## Crystals of space group C2/m that contain nitrogen compared by mean nearest-neighbour distance, lattice parameter c and static permittivity

Each row gives the calculated mean nearest-neighbour distance, lattice parameter c and static permittivity of one of 11 crystals of space group C2/m that contain nitrogen (PBEsol, Quantum ESPRESSO 7.5).

| crystal | mean nearest-neighbour distance (Å) | c (Å) | static relative permittivity |
|---|---|---|---|
| Sr2SiCN4 | 1.70 | 6.6075 | 9 |
| Y2ScInN4 | 2.33 | 5.7558 | 50 |
| Sc2GaIn3N6 | 2.21 | 5.5085 | 50 |
| YScAl2N4 | 2.11 | 5.4562 | 36 |
| YAl2InN4 | 2.12 | 5.3617 | 32 |
| NaN3 | 1.51 | 5.3503 | 5 |
| Ca2CdC3N6 | 1.53 | 5.3376 | 10 |
| Ca2MgC3N6 | 1.51 | 5.2531 | 8 |
| Zn3Si2GeN6 | 1.99 | 5.2463 | 50 |
| Mg2CdC3N6 | 1.49 | 5.1268 | 10 |
| ScAl5N6 | 2.01 | 5.0511 | 23 |

Similar in mean nearest-neighbour distance, at 1.99 Å and 2.01 Å, Zn3Si2GeN6 and ScAl5N6 differ clearly in static permittivity, at 50 and 23. In most pairs of crystals, the one with the larger mean nearest-neighbour distance also has the higher static permittivity. The trend fails for YAl2InN4 against Zn3Si2GeN6. With the larger mean nearest-neighbour distance (2.12 Å against 1.99 Å), YAl2InN4 has the lower static permittivity (32 against 50). Mean static permittivity: 9 for the 4 crystals that contain carbon, 35 for the rest.